Calculated values for crystals of two elements, Fermi velocities

For 7 crystals of two elements we calculated the Fermi velocities with PBEsol, using CP2K. The results are collected in the table below. Before these calculations, all structures had been relaxed with r2SCAN. Note for newcomers: the mean atomic mass column comes from the chemical formula, not from the calculations.

| crystal | structure | mean Fermi velocity (×10⁵ m/s) | mean atomic mass (u) |
|---|---|---|---|
| V2C | CdI2 type | 2.2 | 38.0 |
| TiCo | WC type | 2.3 | 53.4 |
| NiAs | NiAs type | 5.9 | 66.8 |
| PdSe | zinc blende | 6.3 | 92.7 |
| PdSe | wurtzite | 4.7 | 92.7 |
| TaC | zinc blende | 7.0 | 96.5 |
| W2Mo | Fmmm | 7.7 | 154.5 |

The Fermi velocity spans a range from 2.2 ×10⁵ m/s for V2C up to 7.7 ×10⁵ m/s for W2Mo. The table shows a positive tendency between mean atomic mass and Fermi velocity. A higher mean atomic mass mostly comes with a higher Fermi velocity. A counterexample: PdSe (wurtzite) (mean atomic mass 92.7 u, Fermi velocity 4.7 ×10⁵ m/s) and NiAs (mean atomic mass 66.8 u, Fermi velocity 5.9 ×10⁵ m/s). The mean atomic mass of PdSe (wurtzite) is higher, yet its Fermi velocity is lower.